# Calculated distance to the site's neighbours, change in volume per atom, density of states near the Fermi level and maximum atomic spin moment of point defects in crystals that contain iridium

The following table summarises distance to the site's neighbours, change in volume per atom, density of states near the Fermi level and maximum atomic spin moment for 8 point defects in crystals that contain iridium. The values were computed in VASP at the PBEsol level.

| crystal | crystal structure | defect | mean distance to neighbours (Å) | change in volume (%) | DOS within 0.4 eV of the Fermi level (states/eV per atom) | max. spin moment of an atom (μB) |
|---|---|---|---|---|---|---|
| Al4Co2CuIr | R-3m | Au-doped, cell of 32 atoms | 2.60 | 1.5 | 0.5 | 0.17 |
| Al2CoIr | P4/mmm | 6.25% Ga | 2.70 | 0.1 | 0.3 | 0.24 |
| Al4Co3Ir | P4/mmm | 8.33% Mn | 2.45 | 0.2 | 0.4 | 0.00 |
| Al2FeIr | Heusler | 25% Zn | 2.54 | 0.7 | 0.8 | 0.87 |
| PtIr | Pmmn | Co-doped, cell of 32 atoms | 2.70 | -0.8 | 1.2 | 1.65 |
| Co5Ir3 | Fmm2 | 16.7% Au, −3.6% biaxial strain in the (100) plane | 2.58 | 1.6 | 1.2 | 1.62 |
| IrRu3 | P-3m1 | 12.5% Fe | 2.68 | -0.6 | 0.9 | 2.23 |
| Co7Ir3 | P3m1 | 4.76% Ni | 2.55 | 0.1 | 1.1 | 1.66 |

A larger maximum atomic spin moment mostly goes with a higher density of states near the Fermi level. One departure from this is found for IrRu3 with 12.5% Fe compared with Co5Ir3 with 16.7% Au. The maximum atomic spin moment is larger for IrRu3 with 12.5% Fe (2.23 μB against 1.62 μB), but the density of states near the Fermi level is lower (0.9 states/eV per atom against 1.2 states/eV per atom). The 4 crystals that contain aluminium have a mean maximum atomic spin moment of 0.32 μB, the others one of 1.79 μB.